# Density and maximum zone-centre phonon frequency without LO shift calculated for crystals of space group R-3m that contain carbon

Calculated values of the density and maximum zone-centre phonon frequency without LO shift for 12 crystals of space group R-3m that contain carbon are summarized below. The calculations used PET-OMat-S as implemented in UPET.

| crystal | density (g/cm³) | max. phonon at Γ, no LO shift (cm⁻¹) |
|---|---|---|
| Hf2C | 12.39 | 588.27 |
| Ta2SiC | 11.86 | 668.17 |
| TiTa2C2 | 11.51 | 641.02 |
| Hf2Ti2C3N | 9.29 | 675.22 |
| Zr4HfC2N3 | 8.14 | 582.54 |
| Hf2V4C5 | 8.09 | 735.18 |
| Nb5C2N3 | 7.84 | 596.01 |
| TiCrC2 | 5.53 | 689.76 |
| Y2CN | 5.42 | 493.25 |
| Sc2CN | 3.94 | 582.73 |
| CaAs2C | 2.71 | 1086.02 |
| Na6TeC | 2.03 | 437.72 |

For these crystals, knowing the density says little about the maximum zone-centre phonon frequency without LO shift. The maximum zone-centre phonon frequency without LO shift ranges from 437.72 cm⁻¹ for Na6TeC to 1086.02 cm⁻¹ for CaAs2C.